Density and volume per atom in crystals that contain mercury

Listed here are 15 crystals that contain mercury with their density and volume per atom, as calculated with PBEsol in VASP 6.6.1. Unlike the other columns, the mean atomic mass comes from the formula and not from any calculation.

\begin{tabular}{lrrr}
\hline
crystal & mean atomic mass (u) & density (g/cm³) & volume per atom (Å³) \\
\hline
Hg2Ge2N3Cl3 (R3) & 69.48 & 6.8 & 17.0 \\
Be3HgSe2S2 (Pmm2) & 56.21 & 5.2 & 18.0 \\
Mn2CdHgS4 (P3m1) & 68.89 & 4.9 & 23.1 \\
Hg4TeSe3 (Cmmm) & 145.86 & 10.1 & 24.0 \\
Mg3Hg2SeS4 (R3m) & 68.13 & 4.6 & 24.4 \\
Ce3Hg (I4/mmm) & 155.24 & 10.4 & 24.8 \\
Mg3ZnHg2Se6 (P1) & 84.44 & 5.3 & 26.4 \\
MgCd4Hg3Se4S4 (P3m1) & 94.99 & 6.0 & 26.5 \\
HgPbTeSe (P4/mmm) & 153.59 & 9.0 & 28.3 \\
HgCdSe2 (R3m) & 117.74 & 6.8 & 28.6 \\
Hg4TeSe2S (Pm) & 140.00 & 7.9 & 29.4 \\
AgHgBrCl (P3m1) & 105.95 & 5.9 & 29.9 \\
Hg2Pb2TeSe3 (Pm) & 147.51 & 7.9 & 31.1 \\
Hg2TeSe (I-42d) & 151.94 & 8.0 & 31.7 \\
Cd3HgTe3S (P3m1) & 119.08 & 6.2 & 31.9 \\
\hline
\end{tabular}

I find the highest density for Ce3Hg and the lowest for Mg3Hg2SeS4, at 10.4 g/cm³ and 4.6 g/cm³ respectively. A higher mean atomic mass mostly goes with a higher density in this table. AgHgBrCl has a higher mean atomic mass than Hg2Ge2N3Cl3 (105.95 u against 69.48 u), yet its density is lower: 5.9 g/cm³ against 6.8 g/cm³. Although the atoms of AgHgBrCl are heavier than those of Hg2Ge2N3Cl3, each occupies 29.9 Å³ against 17.0 Å³. That is why AgHgBrCl is the less dense crystal. A mean density of 5.3 g/cm³ for the 3 crystals that contain magnesium stands against a mean of 7.4 g/cm³ for all others.